## Calculated density of states near the Fermi level and change in volume per atom for point defects in crystals that contain silver

The table lists the density of states near the Fermi level and change in volume per atom of 6 point defects in crystals that contain silver, calculated with PBEsol in the unnamed code.

```json
[
  {"crystal": "K2Ag8Te3Se3", "crystal structure": "Pmm2", "defect": "La-doped, cell of 32 atoms", "DOS within 0.4 eV of the Fermi level (states/eV per atom)": 0.22, "change in volume (%)": -2.601},
  {"crystal": "InAg6Sn", "crystal structure": "P4/mmm", "defect": "Cd-doped, cell of 32 atoms", "DOS within 0.4 eV of the Fermi level (states/eV per atom)": 0.29, "change in volume (%)": -0.297},
  {"crystal": "Ag", "crystal structure": "fcc", "defect": "Lu-doped, cell of 27 atoms", "DOS within 0.4 eV of the Fermi level (states/eV per atom)": 0.31, "change in volume (%)": 1.760},
  {"crystal": "InAgSe2", "crystal structure": "R-3m", "defect": "Al-doped, cell of 28 atoms", "DOS within 0.4 eV of the Fermi level (states/eV per atom)": 0.34, "change in volume (%)": -1.299},
  {"crystal": "Ca2In8Ag", "crystal structure": "P4/mmm", "defect": "Si-doped, cell of 44 atoms", "DOS within 0.4 eV of the Fermi level (states/eV per atom)": 0.43, "change in volume (%)": -0.807},
  {"crystal": "In3Ag", "crystal structure": "P6_3/mmc", "defect": "Ni-doped, cell of 24 atoms", "DOS within 0.4 eV of the Fermi level (states/eV per atom)": 0.43, "change in volume (%)": -2.188}
]
```

Here the change in volume per atom and the density of states near the Fermi level do not vary together in any recognizable way.